Using GPAW at the PBE level, we calculated the net spin moments per atom of 7 crystals of space group P-1 that contain oxygen. The values are listed below. The mean atomic mass needs no calculation, since it follows from the formula alone.

| crystal | mean atomic mass (u) | net moment per atom (μB) |
|---|---|---|
| Na2NiH4Se2O10 | 22.45 | 0.11 |
| MnAlO3 | 25.98 | 0.00 |
| Cu4P2O9 | 30.67 | 0.13 |
| ZrTi2NbO8 | 33.99 | 0.06 |
| Y4Ti2MnCuO12 | 38.09 | 0.20 |
| TaNbMo2O8 | 49.48 | 0.49 |
| Ta2NbMoO8 | 56.56 | 0.18 |

There is a general tendency for the mean atomic mass to rise with the net spin moment per atom: a larger net spin moment per atom mostly goes with a higher mean atomic mass. Compare Na2NiH4Se2O10 with MnAlO3: Na2NiH4Se2O10 has the larger net spin moment per atom (0.11 μB against 0.00 μB) but the lower mean atomic mass (22.45 u against 25.98 u).